The change in volume per atom, distance to the site's neighbours, substitution energy and density of states near the Fermi level of 6 manganese-doped crystals that contain chromium are listed in the table below. All values were calculated with PBEsol in the unnamed plane-wave code.

<table>
<tr><th>crystal</th><th>crystal structure</th><th>defect</th><th>change in volume (%)</th><th>mean distance to neighbours (Å)</th><th>substitution energy (eV)</th><th>DOS within 0.4 eV of the Fermi level (states/eV per atom)</th></tr>
<tr><td>CrWSi4</td><td>C2/m</td><td>Mn-doped, cell of 36 atoms</td><td>-0.175</td><td>2.529</td><td>0.21</td><td>0.20</td></tr>
<tr><td>TaCr2</td><td>cubic Laves</td><td>Mn-doped, cell of 24 atoms</td><td>-0.360</td><td>2.419</td><td>-0.14</td><td>1.11</td></tr>
<tr><td>BaCr2As2</td><td>I4/mmm</td><td>Mn-doped, cell of 25 atoms</td><td>-0.419</td><td>2.403</td><td>-0.44</td><td>0.89</td></tr>
<tr><td>CrP</td><td>Pnma</td><td>Mn-doped, cell of 32 atoms</td><td>-0.307</td><td>2.309</td><td>-0.08</td><td>0.88</td></tr>
<tr><td>CrMo3N4</td><td>P-6m2</td><td>Mn-doped, cell of 32 atoms</td><td>0.331</td><td>2.058</td><td>0.83</td><td>0.53</td></tr>
<tr><td>Cr23C6</td><td>Fm-3m</td><td>Mn-doped, cell of 29 atoms</td><td>-0.333</td><td>2.050</td><td>-0.09</td><td>0.86</td></tr>
</table>

When the crystals are sorted by substitution energy, they appear in exactly the same order as when sorted by change in volume per atom. Values of the substitution energy range from -0.44 eV for Mn-doped BaCr2As2 to 0.83 eV for Mn-doped CrMo3N4.

Only neutral defects are considered, with energies referred to the pure elements as the source and sink of atoms.